Calculated bulk modulus, volume per atom and formation energy of crystals of four elements

Calculations with MACE-MPA-0 in MACE 0.3.16 gave the bulk modulus, volume per atom and formation energy of 11 crystals of four elements. The table below shows the results. Some of these crystals exist only on paper. Calculations of this kind do not show which of them can be made.

| crystal | bulk modulus (GPa) | volume per atom (Å³) | formation energy (eV/atom) |
|---|---|---|---|
| HfTi2CN2 (P3m1) | 274.47 | 10.6 | -1.508 |
| MnNi9PdPt (P4mm) | 194.51 | 11.9 | -0.043 |
| FeCo2Ni4Au (Pmm2) | 187.54 | 12.0 | 0.051 |
| LaLu2YO6 (Pmn2_1) | 144.62 | 14.1 | -3.726 |
| Ga8As2PN5 (Imm2) | 73.89 | 15.5 | -0.158 |
| Li4Mn4As3P (Amm2) | 68.87 | 14.6 | -0.538 |
| LaGaInPd (Cmmm) | 68.01 | 23.5 | -0.720 |
| Eu3Zn6As5P (P31m) | 60.73 | 21.7 | -0.704 |
| ZnCd2HgS4 (Pm) | 51.91 | 24.8 | -0.544 |
| GeSnSb4Te8 (C2/m) | 38.32 | 31.2 | -0.061 |
| SiGeSnO6 (P1) | 29.80 | 15.3 | -2.083 |

Most crystals with a higher bulk modulus show a smaller volume per atom. The tendency does not hold for LaGaInPd and SiGeSnO6. The bulk modulus of LaGaInPd is higher: 68.01 GPa against 29.80 GPa. But its volume per atom is larger: 23.5 Å³ against 15.3 Å³.